Table of volume per atom and density for elemental crystals

What follows is a table of volume per atom and density for 14 elemental crystals, computed with BLYP+D4 in VASP.

| crystal | volume per atom (Å³) | density (g/cm³) |
|---|---|---|
| Si (diamond) | 20.0 | 2.335 |
| P (Cmce) | 18.8 | 2.740 |
| I (Cmce) | 40.4 | 5.220 |
| As (R-3m) | 22.0 | 5.655 |
| Ga (Pm-3m) | 19.3 | 5.986 |
| Ga (C2/c) | 18.3 | 6.327 |
| V (Fmmm) | 13.3 | 6.365 |
| V (bcc) | 13.3 | 6.375 |
| Sb (R-3m) | 31.2 | 6.482 |
| Sb (Pm-3m) | 29.8 | 6.776 |
| In (bcc) | 28.0 | 6.807 |
| Gd (hcp) | 32.4 | 8.062 |
| Ni (hcp) | 10.7 | 9.083 |
| Co (hcp) | 10.7 | 9.154 |

The density does not follow the volume per atom in any obvious way in this set. The density follows directly from two numbers: the mean atomic mass and the volume per atom. Divide the first by the second, using u and Å³, and multiply by 1.6605 for g/cm³.